Band gap and effective hole mass across crystals of space group C2/m

GPAW calculations at the LDA level gave the band gap and effective hole mass of the 8 crystals of space group C2/m listed here. Crystal structures come from a prior relaxation with rev-vdW-DF2.

| crystal | band gap (eV) | hole mass (mₑ) |
|---|---|---|
| BaSn2PbF8 | 3.84 | 2.6 |
| CdSnI2Br2 | 1.59 | 1.0 |
| ZnGeO2 | 0.83 | 0.8 |
| MnI2 | 0.93 | 0.6 |
| MnSbS3 | 0.32 | 0.6 |
| PtSn3Se8 | 0.32 | 0.3 |
| Sn2H2Se | 0.38 | 0.3 |
| GeSnBi4Te8 | 0.40 | 0.1 |

The effective hole mass ranges from 0.1 mₑ for GeSnBi4Te8 to 2.6 mₑ for BaSn2PbF8. Where the effective hole mass is larger, the band gap is mostly larger as well. MnSbS3 runs against this: its effective hole mass is larger than that of GeSnBi4Te8 (0.6 mₑ against 0.1 mₑ), but its band gap is smaller (0.32 eV against 0.40 eV).